**Calculated mean nearest-neighbour distance and surface energy of films that contain aluminium**

The table below lists mean nearest-neighbour distance and surface energy for 14 films that contain aluminium. All values were calculated at the PET-OMat-S level with UPET.

```
crystal          crystal structure    film  mean nearest-neighbour distance (Å)  surface energy (J/m²)
AlCoO3(0001)                   R-3   4.3 Å                                1.763                    1.7
GaAlSb2(11-20)                 R3m   8.7 Å                                2.682                    0.5
AlGa2Sb2As(100)               Imm2   4.3 Å                                2.545                    0.4
Mn2ZnAl(110)                P4/mmm   5.8 Å                                2.596                    1.7
TiAl(11-20)                WC type   8.6 Å                                2.717                    1.5
Al2AgPd(110)               Heusler   8.9 Å                                2.656                    0.7
AlGa4As5(100)                  I-4   9.0 Å                                2.520                    0.8
Al4CoRh2Ru(110)               P4mm   8.3 Å                                2.517                    2.0
ZnAl3C3(11-20)                 R3m   5.1 Å                                1.896                    1.7
AlF3(10-10)                   R-3c   4.3 Å                                1.760                    0.6
Al2W(100)                     Cmmm   3.7 Å                                2.641                    1.7
TaNbAl6(010)                  C2/m   3.8 Å                                2.647                    1.8
Al5Ni(100)                    C2/m  20.0 Å                                2.609                    0.7
VAlO4(100)                   I-4m2   3.7 Å                                1.773                    0.3
```

In this table the mean nearest-neighbour distance is largest for TiAl(11-20) and smallest for AlF3(10-10), with values of 2.717 Å and 1.760 Å. No clear relation between the surface energy and the mean nearest-neighbour distance is apparent in this table.